The table below lists the formation energy, degree of spin polarisation near the Fermi level, mean nearest-neighbour distance and maximum atomic spin moment of 6 crystals of three elements. All values were calculated with PBEsol in the unnamed plane-wave code.

```
crystal   structure  formation energy (eV/atom)  degree of spin polarisation (%)  mean nearest-neighbour distance (Å)  max. spin moment of an atom (μB)
Li2FeCl4       Cmmm                      -1.380                            100.0                               2.4631                              3.43
Na2MnN2       P-3m1                      -0.087                             45.1                               2.1231                              2.33
Ir2SiGe     Heusler                      -0.129                              6.8                               2.6162                              0.14
CoNiSn2        Pmma                      -0.184                             32.7                               2.5398                              0.47
Co3RuSi4         R3                      -0.683                             38.5                               2.3055                              0.26
CoSnF6        Fm-3m                      -2.125                            100.0                               1.9807                              2.53
```

The mean nearest-neighbour distance and the degree of spin polarisation near the Fermi level tend to move in opposite directions: where the mean nearest-neighbour distance is larger, the degree of spin polarisation near the Fermi level is mostly lower. The trend is not followed by Li2FeCl4 and Na2MnN2. The mean nearest-neighbour distance of Li2FeCl4 is larger (2.4631 Å, against 2.1231 Å for Na2MnN2), while the degree of spin polarisation near the Fermi level of Li2FeCl4, at 100.0 %, is higher than the 45.1 % of Na2MnN2.